Calculated maximum atomic spin moment and change in volume per atom of point defects in crystals that contain sulfur

The following table gives maximum atomic spin moment and change in volume per atom for 9 point defects in crystals that contain sulfur. Each value is a calculated one. The method is r2SCAN+D3(BJ), and the program is the unnamed code.

| crystal | crystal structure | defect | max. spin moment of an atom (μB) | change in volume (%) |
|---|---|---|---|---|
| MoS2 | R3m | Bi-doped, cell of 36 atoms | 0.22 | 3.81 |
| ZnCu2SiS4 | Pmn2_1 | Ga-doped, cell of 32 atoms | 0.24 | 1.23 |
| Mo4Se5S3 | Cm | Sb-doped, cell of 24 atoms | 0.28 | 3.76 |
| SiS2 | P2_1/c | 25% In | 0.34 | 2.88 |
| Sc2S3 | Fddd | Sb-doped, cell of 40 atoms | 0.37 | 1.28 |
| BiS2 | C2/m | I-doped, cell of 36 atoms | 0.51 | 2.76 |
| HfS3 | P2_1/m | Ge-doped, cell of 32 atoms | 0.58 | 0.80 |
| VPt3S8 | P-3m1 | Rh-doped, cell of 36 atoms | 1.37 | −2.88 |
| PtS2 | CdI2 type | 16.7% V | 1.49 | −1.23 |

Of all crystals here, PtS2 with 16.7% V has the largest maximum atomic spin moment, with 1.49 μB. At the other end is Bi-doped MoS2, with 0.22 μB. There is an inverse trend between the maximum atomic spin moment and the change in volume per atom. Crystals with a larger maximum atomic spin moment mostly show a smaller change in volume per atom. An exception is SiS2 with 25% In. Its maximum atomic spin moment of 0.34 μB is larger than the 0.24 μB of Ga-doped ZnCu2SiS4. Its change in volume per atom of 2.88 % is larger than the 1.23 % of Ga-doped ZnCu2SiS4.